# Minimum direct gap and ionisation energy across films with (010) faces

Here are 11 films with (010) faces. We calculated their minimum direct gap and ionisation energy with PBE, using GPAW. One thing to know: the crystal structures came from an earlier relaxation with PBEsol.

| crystal | crystal structure | film | minimum direct gap (eV) | ionisation energy (eV) |
|---|---|---|---|---|
| Sn2TeS(010) | Cm | 6.4 Å | 0.3 | 4.24 |
| CsInTe3(010) | P2_1/c | 19.9 Å | 1.2 | 4.26 |
| Si5Ge(010) | Imm2 | 11.6 Å, H-capped | 0.9 | 4.58 |
| Si2GeSnC2(010) | Cm | 6.9 Å | 0.5 | 4.70 |
| NaBiS2(010) | Fdd2 | 8.7 Å | 0.9 | 4.74 |
| Al6SbAsP4(010) | Cm | 11.9 Å | 1.1 | 4.98 |
| AlIn5As6(010) | Cm | 6.4 Å | 0.8 | 4.99 |
| ZnSiS3(010) | Cc | 16.7 Å | 2.0 | 5.83 |
| Si2GeN4(010) | P2_1/m | 5.9 Å | 1.7 | 6.17 |
| Mg2SnO4(010) | Pbam | 4.9 Å | 3.1 | 6.27 |
| CdBiBrO2(010) | P2_1/m | 8.4 Å | 2.9 | 6.28 |

Which crystal has the largest minimum direct gap? That's Mg2SnO4(010), at 3.1 eV. The smallest belongs to Sn2TeS(010), at 0.3 eV. Now compare the minimum direct gap with the ionisation energy. A larger minimum direct gap mostly comes with a higher ionisation energy. The trend isn't perfect. Compare CsInTe3(010) with AlIn5As6(010). Minimum direct gap: 1.2 eV and 0.8 eV. Ionisation energy: 4.26 eV and 4.99 eV. So CsInTe3(010) has the larger minimum direct gap, but its ionisation energy is lower.